Volume per atom, density and density of states near the Fermi level of crystals of two elements

The table holds calculated volume per atom, density and density of states near the Fermi level of 8 crystals of two elements. Method: r2SCAN+rVV10. Program: unnamed code.

```
crystal              volume per atom (Å³)  density (g/cm³)  DOS within 0.2 eV of the Fermi level (states/eV per atom)
CdTe (rock salt)                     27.6              7.2                                                        0.3
Cr2Al (I4/mmm)                       12.3              5.9                                                        0.8
FeBr2 (CdI2 type)                    24.6              4.9                                                        0.8
TiCu (P4/nmm)                        14.0              6.6                                                        0.6
V3Co (Pm-3n)                         12.2              7.2                                                        0.6
ThPt2 (cubic Laves)                  19.5             17.6                                                        0.8
V7Fe (I4/mmm)                        12.6              6.8                                                        1.1
TiAl (P4/nmm)                        16.2              3.8                                                        0.9
```

Sorting by density of states near the Fermi level gives no clear order in the volume per atom. The volume per atom is largest for CdTe (27.6 Å³) and smallest for V3Co (12.2 Å³).